## Crystals that contain indium: calculated mean nearest-neighbour distance, density of states near the Fermi level and Fermi velocity

For 7 crystals that contain indium, the mean nearest-neighbour distance, density of states near the Fermi level and Fermi velocity listed here were calculated with PBEsol, using VASP.

| crystal | mean nearest-neighbour distance (Å) | DOS within 0.2 eV of the Fermi level (states/eV per atom) | mean Fermi velocity (×10⁵ m/s) |
|---|---|---|---|
| InAgSe2 (P3m1) | 2.58 | 0.18 | 2.900 |
| In2SbCl (R-3m) | 3.02 | 0.48 | 5.098 |
| InAuSn2 (P-3m1) | 2.86 | 0.36 | 9.304 |
| InCu2Sn (P-6m2) | 2.59 | 0.33 | 10.852 |
| InCuAg (Imm2) | 2.71 | 0.24 | 11.963 |
| InCuAg2 (I-4m2) | 2.85 | 0.29 | 12.192 |
| In3Cu (Cu3Au type) | 3.11 | 0.45 | 12.751 |

As a rule, the density of states near the Fermi level tends to be higher where the mean nearest-neighbour distance is larger. For InCuAg, the mean nearest-neighbour distance of 2.71 Å exceeds the 2.59 Å of InCu2Sn, yet its density of states near the Fermi level is lower, 0.24 states/eV per atom against 0.33 states/eV per atom, contrary to the trend. Similar in mean nearest-neighbour distance (2.58 Å and 2.59 Å), the crystals InAgSe2 and InCu2Sn nonetheless differ markedly in density of states near the Fermi level, at 0.18 states/eV per atom and 0.33 states/eV per atom. With 3.11 Å, In3Cu has the largest mean nearest-neighbour distance in the table, and InAgSe2 has the smallest, at 2.58 Å.